### Calculated values of elastic constant C33 and Young's modulus, crystals that contain vanadium

Values of elastic constant C33 and Young's modulus were calculated for 10 crystals that contain vanadium using PET-MAD-S 1.6 in UPET and are tabulated here.

| crystal | structure | C33 (GPa) | Young's modulus (GPa) |
|---|---|---|---|
| VAlGe2 | R3m | 109.0 | 30.00 |
| V3InCu3Pd | P4mm | 180.4 | 148.91 |
| VWCS | R3m | 325.0 | 185.48 |
| V2SeS | P-6m2 | 307.2 | 231.43 |
| VGaPb2O6 | P4/mmm | 245.9 | 237.61 |
| V2N | I4_1/amd | 371.6 | 277.70 |
| HfV3N4 | R-3m | 386.5 | 309.60 |
| V6CN2 | P312 | 392.2 | 325.45 |
| V2SiS2N2 | P-6m2 | 374.3 | 338.49 |
| TaV2CN2 | P3m1 | 759.8 | 536.78 |

- Crystals with a higher elastic constant C33 tend to have a higher Young's modulus as well, though not without exception.
- The tendency does not hold for VWCS and VGaPb2O6. Although VWCS has a higher elastic constant C33 (325.0 GPa against 245.9 GPa), its Young's modulus is lower (185.48 GPa against 237.61 GPa).
- The 5 crystals that contain nitrogen have a mean Young's modulus of 357.60 GPa, against 166.69 GPa for the others.

The calculations say nothing about whether all of these crystals can be made, and some of them exist only on paper.